The table holds 8 films with (001) faces that contain tellurium. It lists their work function and density of states near the Fermi level. VASP 6.6.1 was used to compute these with r2SCAN. The geometry of each crystal was first relaxed with PBEsol.

```
crystal             crystal structure                     film  work function (eV)  DOS within 0.2 eV of the Fermi level (states/eV per atom)
Y5Sc10Au3Te12(001)                  –   9 Å, Sc at the surface                 3.3                                                       0.74
Y5AuTe4(001)                        –    9 Å, Y at the surface                 3.1                                                       0.67
Ni3TeS2(001)                        –  14 Å, Te at the surface                 4.1                                                       0.66
LaTe(001)                   rock salt                   16.0 Å                 2.7                                                       0.55
Nb5Te4(001)                      I4/m                    3.6 Å                 4.1                                                       0.52
Y5In10Au3Te12(001)                  –   9 Å, In at the surface                 4.0                                                       0.37
IrTe2(001)                       C2/m                    8.8 Å                 4.6                                                       0.29
SbTe2I(001)                      Pmma                   17.0 Å                 5.1                                                       0.20
```

The work function ranges from 2.7 eV to 5.1 eV. The low end is LaTe(001). The high end is SbTe2I(001). Crystals with a higher density of states near the Fermi level mostly have a smaller work function. This is a tendency, not a strict rule. Compare Y5Sc10Au3Te12(001) with LaTe(001). The density of states near the Fermi level is higher for Y5Sc10Au3Te12(001), at 0.74 states/eV per atom against 0.55 states/eV per atom. The work function of Y5Sc10Au3Te12(001), 3.3 eV, is nevertheless larger than that of LaTe(001), 2.7 eV. Compare Y5AuTe4(001) with Ni3TeS2(001). Their densities of states near the Fermi level are close, 0.67 states/eV per atom and 0.66 states/eV per atom. Their work functions are not, 3.1 eV and 4.1 eV.